### Energy above the bulk and mean nearest-neighbour distance of single layers that contain sulfur

For 16 single layers that contain sulfur, the energy above the bulk and mean nearest-neighbour distance given here were calculated with SevenNet-0+D3(BJ), using SevenNet.

```
crystal	energy above the bulk (J/m²)	mean nearest-neighbour distance (Å)
In6Se5S	0.3	2.63
In2SeS	0.3	2.60
GeSn3Se7S	0.3	2.62
ZrSnSe3S	0.3	2.64
Bi4Se3S3	0.4	2.82
Sb4Te2Se3S	0.4	2.86
InBi2SbTe4S2	0.4	2.87
HfS2	0.4	2.54
Sb2Te2S	0.4	2.90
Zr2PtSnS8	0.5	2.48
Mo4Se5S3	0.5	2.45
PtSnS4	0.5	2.43
MoS2	0.5	2.41
WS2	0.5	2.41
W2MoSeS5	0.5	2.42
MoTeS	0.6	2.51
```

Taken as a whole, the table shows a tendency for the mean nearest-neighbour distance to be smaller in crystals whose energy above the bulk is higher. Sb4Te2Se3S goes against this trend. Its energy above the bulk is higher than that of In2SeS, 0.4 J/m² against 0.3 J/m². Yet its mean nearest-neighbour distance is larger, 2.86 Å against 2.60 Å.